Volume per atom, bulk modulus and shear modulus computed for crystals of space group C222

For 7 crystals of space group C222 we calculated the volume per atom, bulk modulus and shear modulus with SevenNet-0, using SevenNet 0.13.0, and the results are collected in the table below.

| crystal | volume per atom (Å³) | bulk modulus (GPa) | shear modulus (GPa) |
|---|---|---|---|
| In6AsP5 | 26.79 | 56 | 28 |
| Ti3NbO8 | 12.22 | 157 | 37 |
| MgZn3Cd2O6 | 13.82 | 115 | 32 |
| AlIn3Tl2Sb6 | 36.42 | 37 | 10 |
| Zr2GeO6 | 23.15 | 77 | 16 |
| ZrTi2MoSi8 | 14.64 | 148 | 53 |
| Ta2NbVO8 | 13.29 | 134 | 29 |

As a rule, though not in every case, the crystals with a higher shear modulus are also those with a higher bulk modulus. In6AsP5 and Zr2GeO6 run against this tendency. Although the shear modulus of In6AsP5 is higher, 28 GPa as against 16 GPa, its bulk modulus (56 GPa) is lower than that of Zr2GeO6 (77 GPa).